Here we collect calculated band gaps for 11 crystals that contain gallium. The calculations used WC and were run in Quantum ESPRESSO. Structural relaxation was done beforehand with r2SCAN. The mean atomic mass is included for reference. It is fixed by the formula, not computed.

```
crystal,structure,mean atomic mass (u),band gap (eV)
Sc2AlGaO6,P-6m2,28.3,3.161
Sc3Al3Ga2N8,Cmm2,29.2,2.521
GaAlP2,P3m1,39.7,1.362
AlGaAg2O4,P-3m1,47.1,1.013
AgGaS2,I-42d,60.4,0.943
AlGaInN3,P3m1,42.3,0.789
Ga6AsPN4,P3m1,48.4,0.000
AlGaIn2As4,R3m,78.3,0.000
Ga2PN,P3m1,46.1,0.000
AlGa2SbAs2,P3m1,73.0,0.000
Na3Ga2In3N6,P-6,45.5,0.000
```

Crystals with a larger band gap mostly have a lower mean atomic mass, though this is a tendency and not a strict rule. The trend does not hold for AgGaS2 and Na3Ga2In3N6. The band gap is 0.943 eV for AgGaS2 and 0.000 eV for Na3Ga2In3N6, while the mean atomic mass is 60.4 u and 45.5 u respectively, so the mean atomic mass of AgGaS2 is higher.

One should expect band gaps from WC to be smaller than measured band gaps.